# Tabulated bulk modulus, elastic constant C11 and elastic constant C44 of elemental crystals

For 15 elemental crystals, the bulk modulus, elastic constant C11 and elastic constant C44 were calculated with revTPSS in VASP. The values are collected in the following table.

```
crystal,structure,bulk modulus (GPa),C11 (GPa),C44 (GPa)
La,fcc,27.38,41,22.1
Sn,diamond,42.27,62,25.1
Y,fcc,40.09,59,34.8
Au,fcc,176.35,198,45.3
Ti,fcc,116.89,146,66.8
Si,diamond,94.00,157,74.7
Ta,bcc,212.17,298,88.7
Cu,fcc,178.09,222,106.6
Mo,bcc,284.28,500,118.3
Fe,bcc,226.82,328,118.6
Ni,fcc,242.89,335,160.7
W,bcc,328.45,551,161.0
Rh,fcc,298.77,474,219.9
Ir,fcc,391.63,654,293.1
C,diamond,441.03,1052,566.5
```

The table shows a tendency for the bulk modulus to be higher in crystals whose elastic constant C11 is higher. Si and Ti run against this tendency. Si has the higher elastic constant C11 of the two (157 GPa and 146 GPa), while its bulk modulus is lower (94.00 GPa and 116.89 GPa).